# Table of ionisation energy, electron affinity and band gap for films with (110) faces

Below you find the ionisation energy, electron affinity and band gap of 7 films with (110) faces. None of these values were measured. They were calculated with rev-vdW-DF2 in CP2K. The crystal structures were relaxed before these calculations. This was done with another method, r2SCAN.

```
crystal	crystal structure	film	ionisation energy (eV)	electron affinity (eV)	band gap (eV)
SiO2(110)	C222_1	4.3 Å	8.498	3.032	5.5
Cs2YAgF6(110)	Fm-3m	6.6 Å	6.373	3.380	3.0
CsYHgSe3(110)	Cmcm	12.2 Å	5.215	3.296	1.9
Si2GeC(110)	I-42d	3.5 Å	5.124	4.393	0.7
ZnSnSb2(110)	I-42d	4.5 Å	4.854	4.294	0.6
TaC(110)	zinc blende	6.8 Å	4.516	4.320	0.2
SrSe(110)	rock salt	13.2 Å	4.270	2.585	1.7
```

The band gap and the ionisation energy tend to move together. Where the band gap is larger, the ionisation energy is usually higher too. A few crystals may not follow this. Be careful with this trend. For SrSe(110), the band gap is 1.7 eV and the ionisation energy is 4.270 eV. For ZnSnSb2(110), the band gap is 0.6 eV and the ionisation energy is 4.854 eV. Here the larger band gap comes with an ionisation energy that is lower. Let us start with the ionisation energy. SiO2(110) has the highest ionisation energy in the table, at 8.498 eV. SrSe(110) has the lowest, at 4.270 eV.